Below are 6 crystals of two elements with their bulk modulus, mean nearest-neighbour distance and transverse speed of sound. All values are calculated: PW91, run in Quantum ESPRESSO.

| crystal | bulk modulus (GPa) | mean nearest-neighbour distance (Å) | transverse speed of sound (km/s) |
|---|---|---|---|
| HfN (rock salt) | 271.15 | 2.2711 | 3.395 |
| ZrN (rock salt) | 251.66 | 2.2972 | 4.583 |
| YS (rock salt) | 94.87 | 2.7652 | 3.011 |
| YBi (rock salt) | 54.81 | 3.1639 | 2.007 |
| YIn3 (Cu3Au type) | 53.96 | 3.2905 | 1.839 |
| LaIn3 (Cu3Au type) | 50.43 | 3.3912 | 1.935 |

Of all entries, ZrN has the highest transverse speed of sound (4.583 km/s) and YIn3 the lowest (1.839 km/s). Crystals with a higher transverse speed of sound mostly have a higher bulk modulus too. ZrN and HfN go against this. ZrN has the higher transverse speed of sound (4.583 km/s against 3.395 km/s), yet its bulk modulus is lower: 251.66 GPa against 271.15 GPa. Crystals that contain yttrium (3 of them) show a mean transverse speed of sound of 2.286 km/s. The others show 3.304 km/s.